Crystals that contain nitrogen: elastic constant C13 and Debye temperature

Below are 9 crystals that contain nitrogen with their elastic constant C13 and Debye temperature. We computed them with r2SCAN+rVV10, using the unnamed code.

| crystal | structure | C13 (GPa) | elastic Debye temperature (K) |
|---|---|---|---|
| YGaInN3 | P3m1 | 99.39 | 463 |
| YIn2N3 | P-3m1 | 96.79 | 510 |
| YGa2N3 | P-3m1 | 98.00 | 549 |
| YAlInN3 | P3m1 | 98.83 | 572 |
| YScInN3 | P3m1 | 97.22 | 600 |
| AlGa5N6 | P3m1 | 99.66 | 669 |
| GaAlN2 | P-4m2 | 160.63 | 752 |
| GaAlN2 | P3m1 | 101.28 | 755 |
| YSc2N3 | P-3m1 | 93.16 | 784 |

Of all crystals here, GaAlN2 (P-4m2) has the highest elastic constant C13 (160.63 GPa) and YSc2N3 the lowest elastic constant C13 (93.16 GPa). We see no clear link between the Debye temperature and the elastic constant C13 here. GaAlN2 (P-4m2) and GaAlN2 (P3m1) have nearly the same Debye temperature (752 K and 755 K). Their elastic constant C13 differs clearly: 160.63 GPa against 101.28 GPa. Of the crystals, 6 contain yttrium. Their mean elastic constant C13 is 97.23 GPa, against 120.52 GPa for the others.